Here we collect calculated values of the substitution energy, maximum gap near the Fermi level, change in volume per atom and distance to the site's neighbours for 10 aluminium-doped crystals. Every value comes from PBEsol calculations run in the unnamed plane-wave code.

```
crystal  crystal structure                                                                defect  substitution energy (eV)  max. gap near the Fermi level (eV)  change in volume (%)  mean distance to neighbours (Å)
InP               wurtzite                                            Al-doped, cell of 48 atoms                    −0.673                               0.729                 −0.91                             2.39
Cd2HgS3               Imm2  Al-doped, −0.75% biaxial strain in the (001) plane, cell of 30 atoms                    −0.559                               0.520                 −0.52                             2.29
MgZn2O3              I-4m2   Al-doped, −2.4% biaxial strain in the (001) plane, cell of 30 atoms                    −0.446                               1.270                 −0.12                             1.79
Ga2S3                   Cc                                            Al-doped, cell of 40 atoms                    −0.900                               1.799                  0.02                             2.27
GaAs              wurtzite                                            Al-doped, cell of 48 atoms                    −0.235                               0.486                  0.08                             2.45
HfSiC2                P3m1                                            Al-doped, cell of 72 atoms                     1.137                               1.033                  0.34                             2.09
ZrSiC2                 R3m                                            Al-doped, cell of 28 atoms                     0.834                               1.099                  1.05                             2.11
CdCN2                 R-3m                                            Al-doped, cell of 64 atoms                     2.458                               1.812                  1.42                             1.72
ZnCdSeS                R3m                                            Al-doped, cell of 32 atoms                     0.420                               0.386                  1.46                             2.35
Si3N4                 P31c                                            Al-doped, cell of 28 atoms                     1.817                               4.653                  1.55                             1.84
```

There is a tendency, rather than a strict rule, for a larger maximum gap near the Fermi level to accompany a smaller distance to the site's neighbours. One case running against this is Al-doped Ga2S3, whose maximum gap near the Fermi level (1.799 eV) exceeds that of Al-doped HfSiC2 (1.033 eV) while its distance to the site's neighbours (2.27 Å) is larger than that of Al-doped HfSiC2 (2.09 Å). The 3 crystals that contain sulfur have a mean distance to the site's neighbours of 2.30 Å, the others a mean of 2.06 Å. All defects considered here are neutral. Their energies are given for atoms exchanged with the pure elements.